# Table of density of states near the Fermi level, formation energy and density for crystals of space group Cmcm that contain oxygen

Listed below are 12 crystals of space group Cmcm that contain oxygen with their density of states near the Fermi level, formation energy and density, all calculated with r2SCAN using VASP.

| crystal | DOS within 0.2 eV of the Fermi level (states/eV per atom) | formation energy (eV/atom) | density (g/cm³) |
|---|---|---|---|
| BaCuO2 | 0.17 | -1.884 | 5.87 |
| CaRhO3 | 0.27 | -1.956 | 5.69 |
| NiHO2 | 0.27 | -1.010 | 4.97 |
| MnHO2 | 0.31 | -1.660 | 4.19 |
| SrNiO2 | 0.35 | -1.935 | 5.33 |
| SrPdS2O | 0.42 | -1.152 | 4.86 |
| VHO2 | 0.43 | -2.020 | 4.05 |
| BaPdS2O | 0.44 | -1.212 | 5.30 |
| CaPdS2O | 0.45 | -1.060 | 4.29 |
| SrNiS2O | 0.47 | -1.296 | 4.38 |
| CaRuO3 | 0.62 | -2.044 | 5.64 |
| CaIrO3 | 0.63 | -1.899 | 8.17 |

The highest density of states near the Fermi level in the table belongs to CaIrO3, at 0.63 states/eV per atom, and the lowest to BaCuO2, at 0.17 states/eV per atom. The density of states near the Fermi level and the formation energy appear unrelated across these crystals. In the series CaPdS2O 0.45 states/eV per atom, SrPdS2O 0.42 states/eV per atom, BaPdS2O 0.44 states/eV per atom, the density of states near the Fermi level does not change in one direction down the group. For the 4 crystals that contain calcium, the mean density of states near the Fermi level is 0.49 states/eV per atom, against 0.36 states/eV per atom for the rest.

Calculations of this kind do not show whether all of these crystals can be made. Some of them exist only on paper.